### Fermi velocity and density of states near the Fermi level of crystals that contain titanium

Here we have 10 crystals that contain titanium, and the table gives their Fermi velocity and density of states near the Fermi level as we calculate them with LDA in FLEUR. We don't relax the structures in these runs. That step uses PBE, a different method, and happens first. One column is not a calculated result: the mean atomic mass, which we read off the formula.

| crystal | structure | mean Fermi velocity (×10⁵ m/s) | DOS within 0.2 eV of the Fermi level (states/eV per atom) | mean atomic mass (u) |
|---|---|---|---|---|
| ZrTiC2 | R-3m | 5.4 | 0.158 | 40.78 |
| TiRu | CsCl type | 6.4 | 0.278 | 74.47 |
| TiTaAlC | R3m | 3.6 | 0.325 | 66.95 |
| TiTaRe2 | P2/m | 5.3 | 0.526 | 150.31 |
| TiCoCu2 | Pmmm | 3.0 | 0.673 | 58.47 |
| Ti2Cd | I4/mmm | 2.7 | 0.687 | 69.38 |
| TiRu2Mo | P4/mmm | 4.2 | 0.783 | 86.49 |
| TiAl | CsCl type | 2.6 | 1.251 | 37.42 |
| TiCo3 | I4/mmm | 2.0 | 1.438 | 56.17 |
| TiAg | CsCl type | 2.3 | 1.504 | 77.87 |

Fermi velocity and density of states near the Fermi level tend to pull in opposite directions here: a higher Fermi velocity usually comes with a lower density of states near the Fermi level. TiRu2Mo breaks this: its Fermi velocity is 4.2 ×10⁵ m/s against 3.0 ×10⁵ m/s for TiCoCu2, so it has the higher Fermi velocity, yet its density of states near the Fermi level of 0.783 states/eV per atom is higher than the 0.673 states/eV per atom of TiCoCu2. The Fermi velocity runs from 2.0 ×10⁵ m/s for TiCo3 up to 6.4 ×10⁵ m/s for TiRu.